Worked example: mean nearest-neighbour distance and bulk modulus for crystals that contain germanium

The mean nearest-neighbour distance and bulk modulus of 10 crystals that contain germanium are given below. These values come from calculations with GFN1-xTB in tblite 0.8.0.

| crystal | structure | mean nearest-neighbour distance (Å) | bulk modulus (GPa) |
|---|---|---|---|
| SiGeC6 | P-4m2 | 1.70 | 302.78 |
| ZrSi4GeN8 | C2/m | 1.85 | 217.94 |
| Co2Ni2Si3Ge | P1 | 2.34 | 124.51 |
| Ti4GeC3 | P-43m | 2.10 | 107.23 |
| Ge4C | I-4m2 | 2.30 | 91.28 |
| Si3Ge4Sn | P-43m | 2.48 | 74.73 |
| Si3Ge5Sn2 | C2 | 2.48 | 74.52 |
| Si3Ge3Sn2 | P2_1 | 2.45 | 74.43 |
| Si8GeSn2Pb | Cm | 2.46 | 69.32 |
| SiGe9 | Imm2 | 2.50 | 68.95 |

A tendency appears when we sort by the bulk modulus. As the bulk modulus becomes higher, the mean nearest-neighbour distance mostly becomes smaller. Si3Ge4Sn and Si3Ge3Sn2 run against this tendency. Although Si3Ge4Sn has the higher bulk modulus (74.73 GPa, compared with 74.43 GPa for Si3Ge3Sn2), its mean nearest-neighbour distance of 2.48 Å is larger than the 2.45 Å of Si3Ge3Sn2. The bulk modulus ranges from 68.95 GPa for SiGe9 to 302.78 GPa for SiGeC6. So SiGeC6 has the highest value, and SiGe9 has the lowest. Consider only the 4 crystals that contain tin. Their mean bulk modulus comes to 73.25 GPa. The remaining crystals give a mean of 152.12 GPa.